## Density and lattice parameter a of crystals with the bcc structure

For 13 crystals with the bcc structure, we calculated density and lattice parameter a with PET-OMAD-S in UPET 0.3.1. The results are in the table.

| crystal | density (g/cm³) | a (Å) |
|---|---|---|
| Be | 1.922 | 2.50 |
| Cu | 9.289 | 2.83 |
| V | 6.536 | 2.96 |
| Ru | 12.235 | 3.02 |
| Pd | 12.052 | 3.08 |
| Pt | 21.315 | 3.12 |
| Ti | 4.816 | 3.21 |
| Ag | 10.716 | 3.22 |
| Hf | 13.857 | 3.50 |
| Mg | 1.801 | 3.55 |
| Lu | 10.616 | 3.80 |
| Pb | 11.507 | 3.91 |
| Ba | 3.922 | 4.89 |

Sorted by lattice parameter a, the crystals show no clear pattern in density. The lattice parameter a is largest for Ba, with 4.89 Å, and smallest for Be, with 2.50 Å. The lattice parameter a of Pd is 3.08 Å, close to the 3.12 Å of Pt. Yet the density is 12.052 g/cm³ for Pd and 21.315 g/cm³ for Pt.